## Data on crystals that contain titanium: phonon-limited resistivity at 300 K and electron–phonon coupling constant

Calculations with PBEsol in the unnamed plane-wave code gave the phonon-limited resistivity at 300 K and electron–phonon coupling constant listed here for 14 crystals that contain titanium. Unlike the other columns, the mean atomic mass follows directly from each formula.

```
crystal           resistivity from phonons at 300 K (μΩ cm)  electron–phonon coupling λ  mean atomic mass (u)
Ti4CN2 (I4/mmm)                                       33.27                        0.55                 33.07
Ti2W3N5 (P-6m2)                                       47.45                        0.45                 71.73
TiTaMo4 (Cmmm)                                         5.75                        0.24                102.10
TiB (Pnma)                                            15.44                        0.27                 29.34
Zr3TiN4 (P4/mmm)                                      21.47                        1.02                 47.20
TiAu (P4/nmm)                                         15.54                        0.23                122.42
ZrHf2TiN2 (Amm2)                                      26.97                        0.37                 87.35
TiNi6Si4 (P-6m2)                                      49.91                        0.32                 46.58
TiTaSi2 (P4/mmm)                                      45.63                        0.77                 71.25
TiCu4Ag (F-43m)                                       58.32                        0.67                 68.32
TiMoN2 (P-6m2)                                        56.60                        0.82                 42.96
TiGa2Ag (P4/mmm)                                      14.55                        0.22                 73.80
TiAl2Ru3 (P-3m1)                                      15.07                        0.27                 67.51
Ti2GaC (R-3m)                                         14.96                        0.22                 44.37
```

The phonon-limited resistivity at 300 K and the electron–phonon coupling constant tend to rise together: a higher phonon-limited resistivity at 300 K usually goes with a larger electron–phonon coupling constant. TiNi6Si4 departs from this pattern relative to Zr3TiN4. Its phonon-limited resistivity at 300 K is higher, 49.91 μΩ cm against 21.47 μΩ cm, while its electron–phonon coupling constant is smaller, 0.32 against 1.02. The 5 crystals that contain nitrogen have a mean electron–phonon coupling constant of 0.64, the others one of 0.36.